## Table of density of states near the Fermi level and work function: sheets that contain sulfur

For 10 sheets that contain sulfur we calculated the density of states near the Fermi level and work function with PBE+SOC in GPAW 26.7.0. The values are set out in the following table. All structures were first relaxed at the PBEsol level.

| crystal | DOS within 0.2 eV of the Fermi level (states/eV per atom) | work function (eV) |
|---|---|---|
| Ta2NiS4 | 0.528 | 5.60 |
| ReMoS4 | 0.490 | 4.50 |
| TaMoS4 | 0.451 | 5.94 |
| NbWS4 | 0.445 | 5.88 |
| NbW2Se3S3 | 0.389 | 5.45 |
| LiTa2S4 | 0.358 | 5.73 |
| NaTa2S4 | 0.357 | 5.68 |
| Ta2AgS4 | 0.343 | 5.61 |
| TiReS4 | 0.307 | 5.77 |
| GeSeS | 0.142 | 5.64 |

Comparing work function with density of states near the Fermi level across the table shows no obvious pattern.